### Calculated density, minimum optical phonon frequency, volume per atom and maximum zone-centre phonon frequency without LO shift for crystals of three elements

The table lists 11 crystals of three elements together with their density, minimum optical phonon frequency, volume per atom and maximum zone-centre phonon frequency without LO shift, as calculated with PET-OMat-S in UPET.

\begin{tabular}{lrrrr}
\hline
crystal & density (g/cm³) & min. optical phonon at Γ (cm⁻¹) & volume per atom (Å³) & max. phonon at Γ, no LO shift (cm⁻¹) \\
\hline
Ni3Cu7Ag2 (P-4m2) & 9.3 & 79 & 12.477 & 246.24 \\
Al3NiCu3 (Cm) & 6.2 & 103 & 12.716 & 370.70 \\
PdMoSi2 (P2\_1) & 7.5 & 106 & 14.385 & 395.53 \\
Ta3NbP4 (Pmmm) & 9.7 & -148 & 16.324 & 377.47 \\
MgZn5P4 (P-42m) & 4.1 & -72 & 19.218 & 325.51 \\
TiVO4 (P2) & 2.3 & -25 & 20.019 & 959.44 \\
GaAlP2 (Pmc2\_1) & 3.2 & 73 & 20.893 & 423.85 \\
LiMgSb (half-Heusler) & 3.9 & 127 & 21.449 & 393.07 \\
CaLiAs (P-6m2) & 3.1 & 94 & 21.730 & 438.25 \\
ThSbTe (P4/nmm) & 8.8 & 54 & 30.163 & 150.65 \\
Hg2TeS (P3m1) & 7.3 & 18 & 31.915 & 218.18 \\
\hline
\end{tabular}

Of the crystals in the table, TiVO4 has the highest maximum zone-centre phonon frequency without LO shift, at 959.44 cm⁻¹, and ThSbTe the lowest, at 150.65 cm⁻¹. On the whole, the density goes down as the maximum zone-centre phonon frequency without LO shift goes up, although some crystals may not fit the trend. A case that breaks the pattern is Ta3NbP4 next to Hg2TeS. Its maximum zone-centre phonon frequency without LO shift is higher, 377.47 cm⁻¹ compared with 218.18 cm⁻¹, and still its density is higher, 9.7 g/cm³ compared with 7.3 g/cm³. The maximum zone-centre phonon frequency without LO shift barely separates PdMoSi2 from LiMgSb, at 395.53 cm⁻¹ and 393.07 cm⁻¹, while the density does, at 7.5 g/cm³ and 3.9 g/cm³.

In the table above, a negative frequency stands for an imaginary one. Any imaginary frequency means the structure is not stable in this form.